## Results for crystals of two elements: mean nearest-neighbour distance and density of states near the Fermi level

In this experiment the mean nearest-neighbour distance and density of states near the Fermi level of 9 crystals of two elements were computed with r2SCAN, and the unnamed code was used for all runs. The table collects the results.

| crystal | mean nearest-neighbour distance (Å) | DOS within 0.2 eV of the Fermi level (states/eV per atom) |
|---|---|---|
| AlP (NiAs type) | 2.520 | 0.12 |
| ZrSe (NiAs type) | 2.754 | 0.38 |
| HfAl3 (Cu3Au type) | 2.872 | 0.41 |
| AgMo (P2_1/m) | 2.645 | 0.49 |
| LaH (NiAs type) | 2.650 | 0.62 |
| IrW (Cmmm) | 2.662 | 0.69 |
| Ta5Mo3 (P4/mmm) | 2.767 | 0.89 |
| PtRu3 (Pmmm) | 2.631 | 1.01 |
| PtIr (WC type) | 2.752 | 1.66 |

The mean nearest-neighbour distance and the density of states near the Fermi level show no clear relation in this table. In the mean nearest-neighbour distance column, the top value is found for HfAl3 and the bottom value for AlP, 2.872 Å and 2.520 Å respectively. Close agreement in mean nearest-neighbour distance between ZrSe and PtIr, at 2.754 Å and 2.752 Å, is not matched in density of states near the Fermi level, which comes to 0.38 states/eV per atom and 1.66 states/eV per atom respectively.